## Table of gap between filled and empty levels and maximum atomic spin moment for point defects in crystals that contain sulfur

I ran RPBE calculations in SIESTA for 6 point defects in crystals that contain sulfur and collected their gap between filled and empty levels and maximum atomic spin moment in the table below. Structural relaxation was done separately, with PBEsol, before the calculations reported here.

```
crystal,crystal structure,defect,gap between filled and empty levels (eV),max. spin moment of an atom (μB)
MnGa2S4,I-4,"Ga vacancy (site 2 of 2), cell of 34 atoms",0.00,4.5
Na2SO4,Cmcm,"Na vacancy (4-fold site), cell of 27 atoms",0.00,0.1
CoSbS,P2_13,"Sb vacancy, cell of 23 atoms",0.00,0.2
Mg3Zn3SeS5,P3m1,"Sb-doped, cell of 48 atoms",0.05,0.6
MnS,R-3m,"B interstitial, cell of 29 atoms",0.09,4.2
GeSnS4,I-4,"Bi-doped, cell of 30 atoms",0.23,0.2
```

Knowing the gap between filled and empty levels of a crystal in this set tells me little about its maximum atomic spin moment.